The ionisation energy and mean nearest-neighbour distance of films with (001) faces

This table collects the ionisation energy and mean nearest-neighbour distance of 17 films with (001) faces. Each value was calculated in VASP with PBEsol.

| crystal | crystal structure | film | ionisation energy (eV) | mean nearest-neighbour distance (Å) |
|---|---|---|---|---|
| NaSbO2(001) | C2/c | 4.4 Å | 4.94 | 2.0345 |
| Bi2O3(001) | P-42_1c | 8.3 Å | 6.29 | 2.1366 |
| InCl(001) | – | 9 Å, In at the surface | 5.15 | 2.7901 |
| BaCeO3(001) | Pnma | 6.2 Å | 4.84 | 2.2290 |
| Na3PS3O(001) | – | 14 Å, O at the surface | 4.88 | 2.2400 |
| KNa2F3(001) | – | 8 Å, Na at the surface | 6.60 | 2.4136 |
| YWN3(001) | C2/c | 8.7 Å | 5.63 | 1.9222 |
| ZnSnO3(001) | C2/m | 7.5 Å | 7.75 | 1.9534 |
| ZnF2(001) | – | 8 Å, Zn at the surface | 7.49 | 1.9418 |
| LaGaO3(001) | Pnma | 5.5 Å | 5.44 | 2.0150 |
| NaMgAs(001) | P4/nmm | 14.2 Å | 3.01 | 2.8245 |
| SnO2(001) | Fd-3m | 8.9 Å | 6.39 | 2.0777 |
| Li3Ag2Br5(001) | – | 14 Å, Ag at the surface | 4.92 | 2.7058 |
| SiO2(001) | C2/c | 10.3 Å | 6.73 | 1.5864 |
| BaSe(001) | rock salt | 6.6 Å | 4.20 | 3.1767 |
| InS(001) | Pnnm | 3.9 Å | 5.56 | 2.5206 |
| ZnSn2O5(001) | Cmcm | 15.4 Å | 6.49 | 1.9998 |

In general, a higher ionisation energy goes with a smaller mean nearest-neighbour distance, although the trend is not strict. KNa2F3(001) and LaGaO3(001) run against this tendency. KNa2F3(001) has the higher ionisation energy of the two (6.60 eV and 5.44 eV), while its mean nearest-neighbour distance is larger (2.4136 Å and 2.0150 Å). KNa2F3(001) and SiO2(001) have nearly the same ionisation energy, 6.60 eV and 6.73 eV, but clearly different values of mean nearest-neighbour distance, 2.4136 Å and 1.5864 Å.